Point defects in crystals that contain carbon and their calculated distance to the site's neighbours and change in volume per atom

Using VASP 6.6.1 with r2SCAN, we computed the distance to the site's neighbours and change in volume per atom of 15 point defects in crystals that contain carbon, and the table reports the results.

| crystal | crystal structure | defect | mean distance to neighbours (Å) | change in volume (%) |
|---|---|---|---|---|
| Si6GeC5 | P31m | 16.7% Bi | 2.42 | 11.76 |
| Si3C | P3m1 | 25% P | 2.37 | 9.01 |
| TiVCN | R3m | 25% Sn | 2.18 | 4.26 |
| C | diamond | Al-doped, cell of 54 atoms | 1.78 | 3.41 |
| SiC | wurtzite | In-doped, cell of 36 atoms | 2.14 | 2.85 |
| Al6C3N2 | R-3m | Sn-doped, cell of 44 atoms | 2.12 | 1.36 |
| Ta4AlC3 | P6_3/mmc | 25% Hg | 3.08 | 1.02 |
| Zr2Mo2SiC3 | P6_3mc | 25% Al | 2.90 | 0.76 |
| TiTa2MoC2 | P3m1 | Nb-doped, cell of 24 atoms | 2.17 | 0.57 |
| TaNbC2 | R-3m | B-doped, cell of 28 atoms | 2.25 | 0.57 |
| Na2PdC2 | P-3m1 | Ag-doped, cell of 30 atoms | 2.02 | 0.28 |
| HfTa2Nb2C5 | R3m | N-doped, cell of 30 atoms | 2.31 | −0.12 |
| V2AlC | P6_3/mmc | Si-doped, cell of 32 atoms | 2.77 | −0.83 |
| Zr2Hf2CN3 | R-3m | W-doped, cell of 32 atoms | 2.29 | −1.03 |
| HfC | rock salt | W-doped, cell of 32 atoms | 2.24 | −1.43 |

The largest distance to the site's neighbours in the table belongs to Ta4AlC3 with 25% Hg (3.08 Å), and the smallest to Al-doped C (1.78 Å). The change in volume per atom does not follow the distance to the site's neighbours in any evident way here. Averaged over the 3 crystals that contain aluminium, the distance to the site's neighbours is 2.66 Å. For the remaining crystals, the average is 2.26 Å.